# Effective electron mass and net spin moment per atom across crystals of four elements

Here are 11 crystals of four elements with their effective electron mass and net spin moment per atom. The values come from PBE+U calculations run in VASP 6.6.1. The crystal structures were relaxed with PBEsol beforehand.

```
crystal             electron mass (mₑ)  net moment per atom (μB)
La2TiBiO6 (R3)                    4.71                       0.1
NiPbBi2O6 (R3)                    1.46                       0.2
NiSiBi2O6 (R3)                    0.60                       0.2
FeCu2SiTe4 (Fmm2)                 0.46                       0.0
NaTlNiF4 (I4mm)                   0.68                       0.3
Mn2ZnCdTe4 (Cm)                   0.10                       1.2
HfNiBi2O6 (R3)                    0.68                       0.2
NiSnBi2O6 (R3)                    0.78                       0.2
MnCdTeSe (R3m)                    0.09                       1.2
Ti2MnPbO6 (P4/mmm)                0.38                       0.5
MgCr4CdSe8 (F-43m)                0.50                       0.9
```

On the whole, net spin moment per atom goes down as effective electron mass goes up: where the effective electron mass is larger, the net spin moment per atom tends to be smaller. Compare NiPbBi2O6 and FeCu2SiTe4: NiPbBi2O6 has an effective electron mass of 1.46 mₑ and FeCu2SiTe4 one of 0.46 mₑ, so NiPbBi2O6 has the larger effective electron mass. Its net spin moment per atom is larger, though: 0.2 μB for NiPbBi2O6, 0.0 μB for FeCu2SiTe4. Averaged over the 3 crystals that contain cadmium, the net spin moment per atom is 1.1 μB. For the rest it is 0.2 μB.